I calculated the minimum optical phonon frequency and mean nearest-neighbour distance for 8 crystals of three elements with PBEsol, using VASP, and list the results below.

| crystal | min. optical phonon at Γ (cm⁻¹) | mean nearest-neighbour distance (Å) |
|---|---|---|
| MgMoO4 (Cmcm) | 109.0 | 1.81 |
| Sr3Ta2O8 (R-3m) | −102.6 | 1.99 |
| HfNbO4 (P-4m2) | 60.2 | 2.05 |
| Pd6Si2Ge (P-62m) | 43.4 | 2.47 |
| Pd2TeSe3 (P2_1) | 61.0 | 2.57 |
| TaGaPt2 (Heusler) | 32.1 | 2.74 |
| AlInSi (half-Heusler) | 166.5 | 2.76 |
| K5CuSe3 (P-62m) | 36.8 | 2.86 |

For these crystals, mean nearest-neighbour distance and minimum optical phonon frequency appear unrelated. With mean nearest-neighbour distance values of 2.74 Å and 2.76 Å, TaGaPt2 and AlInSi are almost equal in this respect, yet their minimum optical phonon frequency differs clearly: 32.1 cm⁻¹ against 166.5 cm⁻¹. A negative frequency in the table below is an imaginary one, and it shows that the structure is not stable in this arrangement.